# Young's modulus, elastic constant C12, Poisson's ratio and maximum zone-centre phonon frequency without LO shift computed for crystals that contain tin

The table below lists the Young's modulus, elastic constant C12, Poisson's ratio and maximum zone-centre phonon frequency without LO shift of 7 crystals that contain tin, all calculated with PET-OMAD-S in UPET.

```
crystal,Young's modulus (GPa),C12 (GPa),Poisson's ratio,"max. phonon at Γ, no LO shift (cm⁻¹)"
InAg6Sn (P4/mmm),58.94,95.00,0.41,159.95
RhSn (NiAs type),91.76,141.23,0.39,211.15
InAg9AuSn (P4mm),78.68,92.05,0.38,161.50
Cd3SnSe4 (P4/mmm),71.95,56.75,0.31,157.32
Ge4SnPb (I-4m2),56.95,25.53,0.31,234.29
Si5Ge4Sn (R3m),94.51,46.59,0.28,475.19
Si3Ge9Sn4 (P3m1),78.15,39.55,0.28,366.95
```

Si5Ge4Sn has the highest maximum zone-centre phonon frequency without LO shift in the table, at 475.19 cm⁻¹. The lowest maximum zone-centre phonon frequency without LO shift belongs to Cd3SnSe4, at 157.32 cm⁻¹. On the whole, the maximum zone-centre phonon frequency without LO shift goes down as the Poisson's ratio goes up: where the Poisson's ratio is higher, the maximum zone-centre phonon frequency without LO shift is mostly lower. The tendency does not hold for RhSn and Cd3SnSe4. Although RhSn has a higher Poisson's ratio (0.39 against 0.31), its maximum zone-centre phonon frequency without LO shift (211.15 cm⁻¹) is higher than that of Cd3SnSe4 (157.32 cm⁻¹). Averaged over the 3 crystals that contain germanium, the maximum zone-centre phonon frequency without LO shift is 358.81 cm⁻¹. For the remaining crystals the mean is 172.48 cm⁻¹.